Using VASP, we computed the band gaps of 13 crystals that contain chlorine at the r2SCAN level. The results are listed in the table. The structures entering the calculations were taken from an earlier relaxation with PBEsol. The column for the mean atomic mass contains values derived from the chemical formulae, not from the calculations.

| crystal | structure | mean atomic mass (u) | band gap (eV) |
|---|---|---|---|
| NaH2ClO | Cmcm | 15.29 | 5.88 |
| Li2BrCl | Amm2 | 32.31 | 5.05 |
| RbNaLi2Cl6 | Pmm2 | 33.50 | 0.00 |
| Na3SbAs2Cl2 | Fmm2 | 51.43 | 0.00 |
| Rb3ZnCl5 | I4/mcm | 55.45 | 5.06 |
| Cs4MgAs2Cl12 | R-3m | 59.54 | 3.48 |
| CsKPdCl4 | Imma | 60.03 | 1.97 |
| RbCl | rock salt | 60.46 | 5.66 |
| Rb2CdCl4 | I4/mmm | 60.74 | 3.95 |
| Cs2ZnCl4 | P2_1/m | 67.57 | 5.32 |
| Cs2SnPbCl6 | P4/m | 80.44 | 1.68 |
| Cs4Cl3F | Pm-3m | 82.12 | 5.19 |
| CsTlICl | P4mm | 124.91 | 2.93 |

The band gap does not follow the mean atomic mass in any clear way across the table. A mean band gap of 1.96 eV is found for the 3 crystals that contain sodium, and one of 4.03 eV for all others.